Density and minimum direct gap of crystals that contain fluorine

The density and minimum direct gap of 8 crystals that contain fluorine follow. They were calculated with SIESTA, using LDA+U. Mean atomic mass comes from the chemical formula alone, not from the calculations.

```json
[
  {"crystal": "MgF2", "structure": "rutile", "density (g/cm³)": 3.24, "minimum direct gap (eV)": 6.837, "mean atomic mass (u)": 20.77},
  {"crystal": "MnF2", "structure": "rutile", "density (g/cm³)": 4.11, "minimum direct gap (eV)": 3.312, "mean atomic mass (u)": 30.98},
  {"crystal": "Ti2BrN2F", "structure": "Pmm2", "density (g/cm³)": 4.31, "minimum direct gap (eV)": 1.089, "mean atomic mass (u)": 37.11},
  {"crystal": "FeF2", "structure": "rutile", "density (g/cm³)": 4.48, "minimum direct gap (eV)": 2.302, "mean atomic mass (u)": 31.28},
  {"crystal": "NiF2", "structure": "rutile", "density (g/cm³)": 5.07, "minimum direct gap (eV)": 3.607, "mean atomic mass (u)": 32.23},
  {"crystal": "ZnF2", "structure": "rutile", "density (g/cm³)": 5.15, "minimum direct gap (eV)": 3.901, "mean atomic mass (u)": 34.46},
  {"crystal": "BaCuSF", "structure": "P4/nmm", "density (g/cm³)": 5.83, "minimum direct gap (eV)": 1.898, "mean atomic mass (u)": 62.98},
  {"crystal": "BaAgSF", "structure": "P4/nmm", "density (g/cm³)": 6.27, "minimum direct gap (eV)": 1.565, "mean atomic mass (u)": 74.06}
]
```

There is a positive tendency. Where the density is higher, the mean atomic mass is mostly higher too. Compare NiF2 and Ti2BrN2F. The density of NiF2 is higher: 5.07 g/cm³ against 4.31 g/cm³. But its mean atomic mass is lower: 32.23 u against 37.11 u. Why is Ti2BrN2F less dense than NiF2 despite its heavier atoms? The volume per atom of Ti2BrN2F is 14.31 Å³. For NiF2 it is 10.55 Å³. Density equals mean atomic mass divided by volume per atom, and the volume difference outweighs the mass difference.